The table below covers 10 point defects in crystals that contain aluminium and gives the maximum atomic spin moment and maximum gap near the Fermi level of each. PBE calculations in SIESTA supply every value.

| crystal | crystal structure | defect | max. spin moment of an atom (μB) | max. gap near the Fermi level (eV) |
|---|---|---|---|---|
| La2YAlO6 | R-3 | 8.33% N | 0.65 | 3.0 |
| ScAlO3 | R3c | 12.5% Pb | 0.24 | 2.2 |
| AlCuNCl | P3m1 | 11.1% Zn | 0.10 | 2.0 |
| AlGaO3 | R3 | Pb-doped, cell of 40 atoms | 0.23 | 1.7 |
| AlGa2InO6 | Cm | Ga vacancy (site 2 of 2), cell of 29 atoms | 0.75 | 1.6 |
| AlGa3O6 | Cm | N-doped, cell of 30 atoms | 0.81 | 1.5 |
| ScAl2Ga3N6 | P31m | N vacancy (next to 3 Ga and 1 Sc), cell of 35 atoms | 0.24 | 1.5 |
| AlIn3O6 | R3 | Pb-doped, cell of 40 atoms | 0.20 | 0.8 |
| Al5GaAsP5 | Pmm2 | P-on-Al antisite (next to 4 P), cell of 24 atoms | 0.02 | 0.5 |
| InAlN2 | Cm | Si-doped, cell of 36 atoms | 0.40 | 0.4 |

Knowing the maximum gap near the Fermi level of a crystal here tells little about its maximum atomic spin moment. Averaged over the 6 crystals that contain oxygen, the maximum atomic spin moment comes to 0.48 μB. The other crystals give a mean of 0.19 μB.